Let us work through a set of 9 crystals that contain selenium. Their density, formation energy and mean nearest-neighbour distance were calculated with UPET at the PET-MAD-S 1.6 level and are listed below. Note the difference in kind here: the mean atomic mass comes from the formula alone, not from the calculations.

<table>
<tr><th>crystal</th><th>structure</th><th>density (g/cm³)</th><th>mean atomic mass (u)</th><th>formation energy (eV/atom)</th><th>mean nearest-neighbour distance (Å)</th></tr>
<tr><td>YHSe</td><td>P-6m2</td><td>5.61</td><td>56.30</td><td>−1.6493</td><td>2.4612</td></tr>
<tr><td>SrAgBiSe3</td><td>P2_1/m</td><td>6.43</td><td>106.90</td><td>−0.9831</td><td>2.8632</td></tr>
<tr><td>Zn2CdSeS2</td><td>I-4m2</td><td>4.76</td><td>64.38</td><td>−0.8960</td><td>2.4036</td></tr>
<tr><td>In2Se3</td><td>Imm2</td><td>5.18</td><td>93.31</td><td>−0.6810</td><td>2.5692</td></tr>
<tr><td>Pb2TeSe</td><td>Cm</td><td>7.97</td><td>155.24</td><td>−0.5951</td><td>3.1448</td></tr>
<tr><td>ZnSe</td><td>rock salt</td><td>6.38</td><td>72.18</td><td>−0.5461</td><td>2.6578</td></tr>
<tr><td>ZnSnSeS</td><td>R3m</td><td>4.43</td><td>73.78</td><td>−0.5365</td><td>2.4926</td></tr>
<tr><td>Sn2Bi2Te4Se</td><td>Cm</td><td>6.64</td><td>138.31</td><td>−0.2699</td><td>2.9642</td></tr>
<tr><td>Au2GePbSe4</td><td>I-4</td><td>7.31</td><td>123.71</td><td>−0.1288</td><td>2.5305</td></tr>
</table>

There is a clear tendency here: where the mean atomic mass is higher, the mean nearest-neighbour distance is usually larger too. Compare Au2GePbSe4 and ZnSe. Au2GePbSe4 has the higher mean atomic mass, 123.71 u against 72.18 u. But its mean nearest-neighbour distance, 2.5305 Å, is smaller than the 2.6578 Å of ZnSe. The largest mean nearest-neighbour distance in the table belongs to Pb2TeSe (3.1448 Å). The smallest belongs to Zn2CdSeS2 (2.4036 Å).